# Density, effective hole mass and volume per atom of crystals that contain germanium

Using the unnamed code at the r2SCAN level, we calculated the density, effective hole mass and volume per atom of 12 crystals that contain germanium. The values are listed below.

```json
[
  {"crystal": "Cs2GePbI6 (Fm-3m)", "density (g/cm³)": 4.7, "hole mass (mₑ)": 0.1, "volume per atom (Å³)": 46.2},
  {"crystal": "ZnGeP2 (P-4m2)", "density (g/cm³)": 4.2, "hole mass (mₑ)": 0.2, "volume per atom (Å³)": 19.9},
  {"crystal": "MgGeAs2 (Pna2_1)", "density (g/cm³)": 4.1, "hole mass (mₑ)": 0.2, "volume per atom (Å³)": 24.7},
  {"crystal": "Ga2GeS (I-42d)", "density (g/cm³)": 4.6, "hole mass (mₑ)": 0.3, "volume per atom (Å³)": 22.1},
  {"crystal": "Si3Ge4SnC8 (Fmm2)", "density (g/cm³)": 5.2, "hole mass (mₑ)": 0.4, "volume per atom (Å³)": 11.7},
  {"crystal": "HfNiGe (half-Heusler)", "density (g/cm³)": 10.4, "hole mass (mₑ)": 0.5, "volume per atom (Å³)": 16.4},
  {"crystal": "SiGeO4 (Pmn2_1)", "density (g/cm³)": 5.3, "hole mass (mₑ)": 1.3, "volume per atom (Å³)": 8.5},
  {"crystal": "TiSiGeSnO8 (Imm2)", "density (g/cm³)": 5.5, "hole mass (mₑ)": 1.6, "volume per atom (Å³)": 9.9},
  {"crystal": "ScInGe2O7 (C2)", "density (g/cm³)": 4.9, "hole mass (mₑ)": 1.6, "volume per atom (Å³)": 12.7},
  {"crystal": "ZrGeO4 (P2_1/c)", "density (g/cm³)": 5.7, "hole mass (mₑ)": 1.9, "volume per atom (Å³)": 11.0},
  {"crystal": "Zn4SiGe3O12 (R3)", "density (g/cm³)": 6.3, "hole mass (mₑ)": 2.4, "volume per atom (Å³)": 9.2},
  {"crystal": "LuNbSiGeO8 (I-4m2)", "density (g/cm³)": 6.1, "hole mass (mₑ)": 3.8, "volume per atom (Å³)": 11.3}
]
```

As the density becomes higher, the effective hole mass mostly becomes larger too, with some exceptions. Compare HfNiGe with ZrGeO4: HfNiGe has the higher density (10.4 g/cm³ against 5.7 g/cm³) but the smaller effective hole mass (0.5 mₑ against 1.9 mₑ). At the top of the range for density is HfNiGe, with 10.4 g/cm³. At the bottom is MgGeAs2, with 4.1 g/cm³. Some of the crystals considered here are hypothetical, and calculations of this sort do not reveal which of them could be made.